### Worked example on crystals that contain oxygen: maximum atomic orbital moment, density of states near the Fermi level and net spin moment per atom

In the table, 9 crystals that contain oxygen appear with their maximum atomic orbital moment, density of states near the Fermi level and net spin moment per atom. Each value was calculated with r2SCAN+SOC in VASP. The calculations started from structures that had been relaxed with r2SCAN.

| crystal | structure | max. orbital moment of an atom (μB) | DOS within 0.2 eV of the Fermi level (states/eV per atom) | net moment per atom (μB) |
|---|---|---|---|---|
| CaNiO2 | P4/mmm | 0.055 | 0.477 | 0.1 |
| VO2 | P4_2/mnm | 0.022 | 0.461 | 0.3 |
| VO2 | rutile | 0.022 | 0.456 | 0.3 |
| Sr2LiRuO6 | I4/m | 0.075 | 0.367 | 0.1 |
| CrAg2O2 | P-3m1 | 0.028 | 0.351 | 0.6 |
| CdCoO2 | P4/mmm | 0.027 | 0.224 | 0.7 |
| MoO2 | P4_2/mnm | 0.062 | 0.206 | 0.7 |
| Sr2TaFeO6 | P4/mmm | 0.032 | 0.144 | 0.5 |
| LaTiAl2O6 | P4/mmm | 0.020 | 0.132 | 0.1 |

Reading down the column, we found the largest maximum atomic orbital moment for Sr2LiRuO6 (0.075 μB) and the smallest maximum atomic orbital moment for LaTiAl2O6 (0.020 μB). In this table, the maximum atomic orbital moment and the density of states near the Fermi level showed no clear relation to each other.